A table of bulk modulus, longitudinal speed of sound, shear modulus and density for crystals that contain nitrogen

Using UPET 0.3.1 with PET-OMAD-S, the bulk modulus, longitudinal speed of sound, shear modulus and density of 8 crystals that contain nitrogen were calculated, and they are listed in the following table.

\begin{tabular}{lrrrrr}
\hline
crystal & structure & bulk modulus (GPa) & longitudinal speed of sound (km/s) & shear modulus (GPa) & density (g/cm³) \\
\hline
Ti2W2CN & Imm2 & 219.65 & 5.58 & 94.6 & 11.1 \\
Ti2NbMoN2 & Imm2 & 192.72 & 6.77 & 94.7 & 7.0 \\
Sc2Ga2InN5 & C2/m & 194.50 & 7.30 & 108.6 & 6.4 \\
Zn3GaN4 & P-43m & 149.09 & 5.87 & 37.9 & 5.8 \\
Ti6CN5 & C2/m & 282.94 & 9.78 & 178.9 & 5.5 \\
Sc3AlGa2N6 & C2/m & 225.82 & 8.50 & 117.0 & 5.3 \\
Sc3TiN4 & Pm-3m & 234.10 & 10.14 & 185.7 & 4.7 \\
GaAl3N4 & P-4m2 & 191.29 & 9.20 & 110.7 & 4.0 \\
\hline
\end{tabular}

As a tendency, the shear modulus increases with the longitudinal speed of sound, so crystals with a higher longitudinal speed of sound mostly show a higher shear modulus. An exception is Zn3GaN4, whose longitudinal speed of sound of 5.87 km/s is higher than that of Ti2W2CN (5.58 km/s), while its shear modulus, 37.9 GPa, is lower than that of Ti2W2CN, 94.6 GPa. Taking the 4 crystals that contain titanium separately, their mean shear modulus is 138.5 GPa, compared with 93.5 GPa for the remaining crystals.